# Minimum direct gap and mean nearest-neighbour distance of films with (110) faces that contain oxygen

The following 13 films with (110) faces that contain oxygen are listed with their minimum direct gap and mean nearest-neighbour distance, as calculated with r2SCAN in the program VASP 6.6.1.

\begin{tabular}{lrrrr}
\hline
crystal & crystal structure & film & minimum direct gap (eV) & mean nearest-neighbour distance (Å) \\
\hline
HfO2(110) & I4\_1/amd & 8.4 Å & 4.4 & 1.974 \\
ZrHfO4(110) & I4\_1/a & 7.1 Å & 4.1 & 2.012 \\
TaAlO4(110) & I4\_1md & 6.9 Å & 3.9 & 1.869 \\
MgO(110) & zinc blende & 11.4 Å & 3.7 & 1.934 \\
Ba2YNbO6(110) & Fm-3m & 11.9 Å & 3.0 & 2.156 \\
NaNO2(110) & Imm2 & 8.9 Å & 2.9 & 1.544 \\
TiO2(110) & rutile & 6.5 Å & 2.8 & 1.853 \\
BiVO4(110) & I4\_1/amd & 7.7 Å & 2.4 & 1.818 \\
LaSO(110) & Cmce & 10.7 Å & 2.3 & 2.217 \\
TaNO(110) & P2\_1/c & 10.5 Å & 2.2 & 1.988 \\
ZnO(110) & zinc blende & 8.1 Å & 1.6 & 1.921 \\
SnO2(110) & rutile & 10.1 Å & 1.3 & 2.023 \\
PbO2(110) & rutile & 7.1 Å & 0.7 & 2.126 \\
\hline
\end{tabular}

In this table, the mean nearest-neighbour distance and the minimum direct gap show no clear relation to each other. The largest minimum direct gap in the table belongs to HfO2(110) (4.4 eV), the smallest to PbO2(110) (0.7 eV). HfO2(110) and TaNO(110) have nearly the same mean nearest-neighbour distance (1.974 Å and 1.988 Å) but clearly different values of the minimum direct gap: 4.4 eV and 2.2 eV.